### Table of lattice parameter a and density for crystals with the fluorite structure

For 14 crystals with the fluorite structure I computed lattice parameter a and density at the PBE level in VASP 6.6.1. The table gives the values. I did not calculate the mean atomic mass. It is taken from the formula of each crystal.

```
crystal  a (Å)  mean atomic mass (u)  density (g/cm³)
AgC2      5.20                 43.96              6.2
CsSi2     7.53                 63.03              2.9
HfC2      5.31                 67.50              9.0
IrF2      5.47                 76.74              9.3
AlIn2     6.83                 85.54              5.3
RbY2      8.14                 87.76              3.2
SbAs2     6.79                 90.53              5.8
CuI2      7.16                105.78              5.7
NbSn2     6.75                110.11              7.1
HfBr2     6.63                112.77              7.7
WSe2      6.21                113.93              9.5
CdSn2     7.05                116.61              6.6
WSb2      6.62                142.45              9.8
PtSn2     6.55                144.17             10.2
```

I find the largest lattice parameter a for RbY2 (8.14 Å) and the smallest for AgC2 (5.20 Å). Sorting by density shows a tendency: the crystals with a higher density mostly have a smaller lattice parameter a. An exception is WSb2: its density (9.8 g/cm³) is higher than that of AgC2 (6.2 g/cm³), yet its lattice parameter a (6.62 Å) is larger than that of AgC2 (5.20 Å). I also find the tendency broken by PtSn2 and HfC2. The density of PtSn2 is higher, 10.2 g/cm³ compared with 9.0 g/cm³, but its lattice parameter a of 6.55 Å is larger than the 5.31 Å of HfC2.